A look at effective electron mass, band gap, effective hole mass and mean nearest-neighbour distance in crystals of space group Amm2

For 7 crystals of space group Amm2, the effective electron mass, band gap, effective hole mass and mean nearest-neighbour distance listed here come from calculations with rev-vdW-DF2, carried out in CP2K.

| crystal | electron mass (mₑ) | band gap (eV) | hole mass (mₑ) | mean nearest-neighbour distance (Å) |
|---|---|---|---|---|
| Al2In2SbP3 | 0.091 | 0.4 | 0.2 | 2.488 |
| Pb2SeS | 0.153 | 0.8 | 0.2 | 2.806 |
| ScInN2 | 0.376 | 0.8 | 0.7 | 2.259 |
| VIn2PO8 | 0.502 | 2.5 | 1.7 | 1.720 |
| Zr3SnO8 | 0.633 | 2.7 | 1.5 | 2.063 |
| HgSbI2N | 1.076 | 1.3 | 0.9 | 2.404 |
| Li5PS4Cl2 | 1.270 | 2.5 | 1.4 | 2.234 |

There is a general trend linking the two properties. Crystals whose effective hole mass is larger mostly have a band gap that is larger too. The comparison between VIn2PO8 and Zr3SnO8 breaks the pattern. The effective hole mass is 1.7 mₑ for VIn2PO8 and 1.5 mₑ for Zr3SnO8, but the band gap of VIn2PO8, 2.5 eV, is smaller than the 2.7 eV found for Zr3SnO8. Of all the crystals listed, Zr3SnO8 has the largest band gap, namely 2.7 eV, and Al2In2SbP3 the smallest, namely 0.4 eV.